### Crystals of space group F-43m: formation energy, density and elastic constant C12

For 11 crystals of space group F-43m, the formation energy, density and elastic constant C12 were calculated with PET-OMat-S in UPET. The values are given below.

| crystal | formation energy (eV/atom) | density (g/cm³) | C12 (GPa) |
|---|---|---|---|
| InNiCuPd | −0.185 | 9.747 | 148.8 |
| TiCu4W | 0.183 | 10.142 | 116.4 |
| LaGdCo4 | −0.068 | 9.370 | 89.1 |
| LiGaCuAu | −0.303 | 9.671 | 85.7 |
| LuYCo4 | −0.239 | 9.258 | 84.5 |
| InCuPtPb | 0.017 | 12.262 | 83.4 |
| ZnCo4NiS8 | −0.477 | 4.791 | 82.5 |
| AlW4S8 | −0.738 | 7.212 | 68.4 |
| AlNi4CuSe8 | −0.326 | 5.951 | 66.1 |
| BaAlCuH6 | −0.150 | 3.618 | 57.0 |
| LaNdCrGa6 | −0.494 | 6.969 | 29.4 |

Of all entries, the elastic constant C12 is highest for InNiCuPd, at 148.8 GPa, and lowest for LaNdCrGa6, at 29.4 GPa. Crystals with a higher elastic constant C12 mostly have a higher density as well. Against the tendency, the density of LaGdCo4 is lower than that of InCuPtPb (9.370 g/cm³ against 12.262 g/cm³), although LaGdCo4 has the higher elastic constant C12 (89.1 GPa against 83.4 GPa). The tendency is also not followed by ZnCo4NiS8 when compared with LaNdCrGa6. Although a higher elastic constant C12 is recorded for ZnCo4NiS8 (82.5 GPa, against 29.4 GPa for LaNdCrGa6), its density of 4.791 g/cm³ is lower than that of LaNdCrGa6, which is 6.969 g/cm³. The elastic constant C12 of InCuPtPb (83.4 GPa) is close to that of ZnCo4NiS8 (82.5 GPa). Their densities, 12.262 g/cm³ and 4.791 g/cm³, differ clearly.